**Density of states near the Fermi level and maximum atomic spin moment of point defects in crystals that contain niobium**

Calculated values of density of states near the Fermi level and maximum atomic spin moment for 9 point defects in crystals that contain niobium are collected in the table. The calculations used PBEsol in the unnamed plane-wave code.

| crystal | crystal structure | defect | DOS within 0.4 eV of the Fermi level (states/eV per atom) | max. spin moment of an atom (μB) |
|---|---|---|---|---|
| NbN | NiAs type | Co-doped, cell of 48 atoms | 0.285 | 1.8 |
| Nb3CrS6 | P6_322 | N interstitial, cell of 41 atoms | 0.294 | 2.4 |
| Ta2Nb2C3 | R3m | Mn-doped, cell of 28 atoms | 0.393 | 2.1 |
| NbC | rock salt | Mn-doped, cell of 32 atoms | 0.411 | 2.3 |
| NbVO4 | P2_1/c | O vacancy (next to 1 Nb and 2 V), cell of 35 atoms | 0.458 | 1.4 |
| NbAlCo2 | Heusler | Ir-doped, cell of 32 atoms | 0.567 | 1.1 |
| NbV2Te6 | C2/m | Te interstitial, cell of 28 atoms | 0.655 | 1.7 |
| NbCoCu | Imma | 25% Mn | 1.111 | 3.1 |
| TaNbCo8Mo2 | P3m1 | Cr-doped, cell of 36 atoms | 1.469 | 1.8 |

Of the crystals in the table, Cr-doped TaNbCo8Mo2 has the highest density of states near the Fermi level, 1.469 states/eV per atom, and Co-doped NbN the lowest density of states near the Fermi level, 0.285 states/eV per atom. Comparing the density of states near the Fermi level with the maximum atomic spin moment row by row gives no clear pattern.